## Surface energy and band gap for films that contain nitrogen

For 9 films that contain nitrogen, surface energy and band gap were calculated with PW91, using SIESTA 5.4.2.

| crystal | crystal structure | film | surface energy (J/m²) | band gap (eV) |
|---|---|---|---|---|
| Zr2CN(11-20) | R-3m | 8.2 Å | 3.0 | 0.00 |
| HfTiN(100) | Pmn2_1 | 4.7 Å | 2.5 | 0.00 |
| Li2HfN2(10-11) | P-3m1 | 10.0 Å | 2.3 | 1.12 |
| Ti2CN(110) | P4/mmm | 8.5 Å | 1.5 | 0.00 |
| Al2PN(11-20) | R3m | 5.2 Å | 0.9 | 0.84 |
| Li2SnN2(10-11) | P-3m1 | 10.1 Å | 0.8 | 1.11 |
| LaVN2F2(110) | Imma | 5.3 Å | 0.6 | 1.65 |
| LaCuNCl(11-20) | R3m | 8.0 Å | 0.6 | 1.90 |
| In2PN(11-20) | P3m1 | 3.9 Å | 0.4 | 1.64 |

A similar band gap need not mean a similar surface energy. Li2HfN2(10-11) has 1.12 eV and 2.3 J/m², Li2SnN2(10-11) has 1.11 eV and 0.8 J/m². Where the band gap is larger, the surface energy is usually lower. Li2HfN2(10-11) does not fit this trend. Its band gap is larger than that of Al2PN(11-20) (1.12 eV against 0.84 eV), yet its surface energy is higher (2.3 J/m² against 0.9 J/m²).